A worked example: mean nearest-neighbour distance, minimum direct gap and electron affinity in films with (10-10) faces that contain oxygen

Here we look at 12 films with (10-10) faces that contain oxygen. For each one, the mean nearest-neighbour distance, minimum direct gap and electron affinity were computed with r2SCAN, using VASP, and the results are collected in the table.

```
crystal           crystal structure    film  mean nearest-neighbour distance (Å)  minimum direct gap (eV)  electron affinity (eV)
YAuO2(10-10)               P6_3/mmc   9.2 Å                                 2.07                     3.08                    2.59
LiGaPb2O6(10-10)              P-31m  14.0 Å                                 1.97                     0.56                    6.07
MgO(10-10)                 wurtzite  14.3 Å                                 1.94                     3.67                    2.10
MgZnO2(10-10)                  R-3m   5.2 Å                                 1.92                     0.99                    3.02
AlInO3(10-10)              P6_3/mmc  11.4 Å                                 1.91                     1.96                    3.87
ZnO(10-10)                 wurtzite   8.4 Å                                 1.90                     1.38                    4.51
ScAl2GaO6(10-10)              P-3m1  10.9 Å                                 1.87                     3.02                    3.24
KAlMo2O8(10-10)               P-3m1   9.7 Å                                 1.81                     0.78                    5.96
HfGeO4(10-10)                P6_3mc   5.2 Å                                 1.77                     1.58                    4.30
GaSiO3(10-10)                 P-31m   8.1 Å                                 1.73                     3.76                    3.98
HfSiO4(10-10)                P6_3mc   5.1 Å                                 1.69                     5.27                    2.69
SiO2(10-10)                     R32   4.6 Å                                 1.60                     4.45                    2.96
```

The largest minimum direct gap belongs to HfSiO4(10-10) (5.27 eV), the smallest to LiGaPb2O6(10-10) (0.56 eV). Sort the rows by minimum direct gap and the electron affinity mostly drops as you go, so a larger minimum direct gap usually means a smaller electron affinity. Not every pair follows this rule. GaSiO3(10-10) has a larger minimum direct gap than MgZnO2(10-10) (3.76 eV against 0.99 eV), yet its electron affinity is larger: 3.98 eV against 3.02 eV. HfSiO4(10-10) and MgO(10-10) break the trend as well: HfSiO4(10-10) has the larger minimum direct gap (5.27 eV against 3.67 eV), yet its electron affinity of 2.69 eV is larger than the 2.10 eV of MgO(10-10). Splitting the table helps here. Crystals that contain silicon, 3 in all, average 4.49 eV in minimum direct gap, and the rest average 1.89 eV.